## Calculated transverse speed of sound, volume per atom and longitudinal speed of sound of crystals that contain sulfur

Below are transverse speed of sound, volume per atom and longitudinal speed of sound of 6 crystals that contain sulfur, calculated with r2SCAN+rVV10 using the unnamed code.

\begin{tabular}{lrrr}
\hline
crystal & transverse speed of sound (km/s) & volume per atom (Å³) & longitudinal speed of sound (km/s) \\
\hline
CrAlCdS4 (Imma) & 3.0 & 19.25 & 5.941 \\
Cr3AlCd2S8 (R-3m) & 2.9 & 19.22 & 5.811 \\
Cr2CdS4 (spinel) & 2.8 & 19.20 & 5.681 \\
In2S3 (R-3c) & 2.4 & 22.06 & 5.020 \\
ZnHgSeS (P3m1) & 1.7 & 23.93 & 3.711 \\
Zn3Hg3TeSe3S2 (P31m) & 1.7 & 25.28 & 3.551 \\
\hline
\end{tabular}

At the top of the range in volume per atom stands Zn3Hg3TeSe3S2 with 25.28 Å³. At the bottom stands Cr2CdS4 with 19.20 Å³. Crystals with a higher longitudinal speed of sound mostly have a smaller volume per atom. CrAlCdS4 and Cr2CdS4 go against this: CrAlCdS4 has the higher longitudinal speed of sound of the two (5.941 km/s against 5.681 km/s), yet its volume per atom is larger, 19.25 Å³ against 19.20 Å³.